# Calculated distance to the site's neighbours and change in volume per atom for indium-doped crystals

This memo covers 6 indium-doped crystals. For each, distance to the site's neighbours and change in volume per atom were calculated with PBEsol, using the unnamed code.

| crystal | crystal structure | defect | mean distance to neighbours (Å) | change in volume (%) |
|---|---|---|---|---|
| Zr3SiGe2N8 | Imm2 | In-doped, cell of 28 atoms | 2.24 | 0.7 |
| ZrN | rock salt | In-doped, cell of 32 atoms | 2.28 | 0.5 |
| EuZn2Sb2 | P-3m1 | In-doped, −2% biaxial strain in the (0001) plane, cell of 30 atoms | 2.82 | 0.6 |
| Ta5Si3 | I4/mcm | In-doped, cell of 32 atoms | 2.84 | 1.6 |
| Ag | fcc | In-doped, cell of 27 atoms | 2.89 | 1.1 |
| Pb2TeSe | C2/m | In-doped, cell of 36 atoms | 3.08 | -0.8 |

Knowing the change in volume per atom of a crystal in this table does not help predict its distance to the site's neighbours. In-doped Pb2TeSe has the largest distance to the site's neighbours in the table, at 3.08 Å. In-doped Zr3SiGe2N8 has the smallest, at 2.24 Å.